## Calculated ionisation energy, band gap and surface energy of films with (001) faces

For 7 films with (001) faces, I calculated the ionisation energy, band gap and surface energy with LDA, using GPAW. The values are collected below.

```json
[
  {"crystal": "PbS(001)", "crystal structure": "rock salt", "film": "11.7 Å", "ionisation energy (eV)": 4.599, "band gap (eV)": 1.021, "surface energy (J/m²)": 0.297},
  {"crystal": "Al2O3(001)", "crystal structure": "C2/m", "film": "21.7 Å", "ionisation energy (eV)": 6.891, "band gap (eV)": 3.041, "surface energy (J/m²)": 1.926},
  {"crystal": "MgSiO3(001)", "crystal structure": "Pnma", "film": "7.1 Å", "ionisation energy (eV)": 6.981, "band gap (eV)": 3.469, "surface energy (J/m²)": 1.760},
  {"crystal": "SiO2(001)", "crystal structure": "P4_32_12", "film": "5.2 Å", "ionisation energy (eV)": 7.862, "band gap (eV)": 3.379, "surface energy (J/m²)": 2.246},
  {"crystal": "MgO(001)", "crystal structure": "rock salt", "film": "8.3 Å", "ionisation energy (eV)": 5.529, "band gap (eV)": 3.735, "surface energy (J/m²)": 1.156},
  {"crystal": "Ta2O5(001)", "crystal structure": "C2/m", "film": "3.4 Å", "ionisation energy (eV)": 5.527, "band gap (eV)": 0.847, "surface energy (J/m²)": 1.088},
  {"crystal": "ScTaO4(001)", "crystal structure": "P2/c", "film": "7.6 Å", "ionisation energy (eV)": 6.800, "band gap (eV)": 2.933, "surface energy (J/m²)": 1.745}
]
```

The ionisation energy ranges from 4.599 eV for PbS(001) to 7.862 eV for SiO2(001). Crystals with a higher ionisation energy tend to have a higher surface energy as well, although the trend is not strict. An exception is MgSiO3(001): its ionisation energy (6.981 eV) is higher than that of Al2O3(001) (6.891 eV), yet its surface energy (1.760 J/m²) is lower than that of Al2O3(001) (1.926 J/m²).